**Table of quasiparticle mass enhancement, maximum instantaneous d-shell moment and maximum lasting d-shell moment for crystals that contain silicon**

The quasiparticle mass enhancement, maximum instantaneous d-shell moment and maximum lasting d-shell moment given here for 6 crystals that contain silicon are results of PBEsol+DMFT calculations carried out with w2dynamics 1.1.5 on the bands of Quantum ESPRESSO 7.5. Relaxation of the crystal structures had been carried out with PBEsol in advance. The DMFT results are for the paramagnetic state at 600 K. Unlike the other values, the mean atomic mass is obtained from the formula alone.

| crystal | structure | mass enhancement | mean atomic mass (u) | max. instantaneous moment of a d shell (μB) | max. lasting moment of a d shell (μB) |
|---|---|---|---|---|---|
| Mn3Si | Pm-3n | 1.83 | 48.22 | 2.072 | 0.72 |
| VSi2 | Fddd | 1.20 | 35.70 | 1.831 | 0.18 |
| FeSi | P6/mmm | 2.14 | 41.97 | 1.796 | 0.79 |
| HfMoSi2C4 | P3m1 | 1.06 | 47.33 | 1.734 | 0.11 |
| Li2CdCo6Si3 | Cmmm | 1.46 | 47.01 | 1.331 | 0.16 |
| Ni2Si | antifluorite | 1.24 | 48.49 | 0.980 | 0.07 |

The maximum instantaneous d-shell moment ranges from 0.980 μB for Ni2Si to 2.072 μB for Mn3Si. A tendency is seen for the maximum instantaneous d-shell moment to be larger in crystals whose maximum lasting d-shell moment is larger. This does not hold for FeSi and Mn3Si. The maximum lasting d-shell moment of FeSi is larger, 0.79 μB against 0.72 μB, while its maximum instantaneous d-shell moment is smaller, 1.796 μB against 2.072 μB.